## Point defects in crystals that contain niobium, calculated change in volume per atom, density of states near the Fermi level and distance to the site's neighbours

VASP 6.6.1 calculations with r2SCAN gave the change in volume per atom, density of states near the Fermi level and distance to the site's neighbours of the 9 point defects in crystals that contain niobium tabulated below.

```json
[
  {"crystal": "NbSiC2", "crystal structure": "P3m1", "defect": "Sb-doped, cell of 32 atoms", "change in volume (%)": 0.900, "DOS within 0.4 eV of the Fermi level (states/eV per atom)": 0.3, "mean distance to neighbours (Å)": 2.1302},
  {"crystal": "Nb2CN", "crystal structure": "R-3m", "defect": "12.5% Ti", "change in volume (%)": -1.331, "DOS within 0.4 eV of the Fermi level (states/eV per atom)": 0.3, "mean distance to neighbours (Å)": 2.1870},
  {"crystal": "Ta2NbC3", "crystal structure": "P-3m1", "defect": "Sn-doped, cell of 24 atoms", "change in volume (%)": 1.402, "DOS within 0.4 eV of the Fermi level (states/eV per atom)": 0.3, "mean distance to neighbours (Å)": 2.2717},
  {"crystal": "Hf2TaNbN4", "crystal structure": "P-6m2", "defect": "Sn-doped, cell of 32 atoms", "change in volume (%)": 1.480, "DOS within 0.4 eV of the Fermi level (states/eV per atom)": 0.3, "mean distance to neighbours (Å)": 2.3962},
  {"crystal": "NbS", "crystal structure": "WC type", "defect": "5.56% Ta", "change in volume (%)": -0.076, "DOS within 0.4 eV of the Fermi level (states/eV per atom)": 0.6, "mean distance to neighbours (Å)": 2.5135},
  {"crystal": "ZrNb3C4", "crystal structure": "R-3m", "defect": "25% P", "change in volume (%)": 10.515, "DOS within 0.4 eV of the Fermi level (states/eV per atom)": 0.4, "mean distance to neighbours (Å)": 2.6194},
  {"crystal": "TiNbAlC", "crystal structure": "P-6m2", "defect": "Si-doped, cell of 32 atoms", "change in volume (%)": -0.825, "DOS within 0.4 eV of the Fermi level (states/eV per atom)": 0.4, "mean distance to neighbours (Å)": 2.9414},
  {"crystal": "Nb3Al", "crystal structure": "Pm-3n", "defect": "Mo-doped, cell of 32 atoms", "change in volume (%)": -0.541, "DOS within 0.4 eV of the Fermi level (states/eV per atom)": 1.2, "mean distance to neighbours (Å)": 2.9800},
  {"crystal": "Nb2InC", "crystal structure": "P6_3/mmc", "defect": "12.5% Cd", "change in volume (%)": 0.054, "DOS within 0.4 eV of the Fermi level (states/eV per atom)": 0.4, "mean distance to neighbours (Å)": 3.1167}
]
```

- Density of states near the Fermi level and distance to the site's neighbours tend to rise together: a higher density of states near the Fermi level mostly means a larger distance to the site's neighbours.
- NbS with 5.56% Ta and Si-doped TiNbAlC run against the tendency. NbS with 5.56% Ta has the higher density of states near the Fermi level, 0.6 states/eV per atom against 0.4 states/eV per atom, yet the smaller distance to the site's neighbours, 2.5135 Å against 2.9414 Å.
- Of these crystals, Nb2InC with 12.5% Cd has the largest distance to the site's neighbours, at 3.1167 Å, and Sb-doped NbSiC2 the smallest distance to the site's neighbours, at 2.1302 Å.